## Films with (100) faces: calculated band gap, ionisation energy and electron affinity

Here I collect 9 films with (100) faces and give their band gap, ionisation energy and electron affinity, each calculated with PBE+D3 using CP2K 2026.2. All structures come from an earlier relaxation with PBE.

| crystal | crystal structure | film | band gap (eV) | ionisation energy (eV) | electron affinity (eV) |
|---|---|---|---|---|---|
| SnO2(100) | I4/m | 16.2 Å | 0.579 | 7.47 | 6.89 |
| CuAgAs2S2(100) | Pmn2_1 | 5.8 Å | 1.053 | 5.05 | 4.00 |
| Na2BiSbO4(100) | C2 | 14.7 Å | 1.483 | 5.49 | 4.01 |
| InHO2(100) | Pmn2_1 | 13.3 Å | 1.510 | 6.43 | 4.92 |
| MgSnO2(100) | P4/nmm | 6.2 Å | 1.795 | 5.52 | 3.72 |
| SnCO4(100) | I-4 | 9.7 Å | 2.001 | 8.44 | 6.44 |
| CaH2(100) | Pnma | 5.9 Å | 3.320 | 5.73 | 2.41 |
| Si2CN4(100) | Aea2 | 11.1 Å | 3.708 | 6.75 | 3.05 |
| CsLiBr2(100) | P4/nmm | 15.7 Å | 4.178 | 6.01 | 1.83 |

A larger electron affinity usually goes with a smaller band gap here. The tendency does not hold for SnCO4(100) and CuAgAs2S2(100). The electron affinity of SnCO4(100) is 6.44 eV and that of CuAgAs2S2(100) is 4.00 eV, but the band gap of SnCO4(100), 2.001 eV, is larger than the 1.053 eV of CuAgAs2S2(100).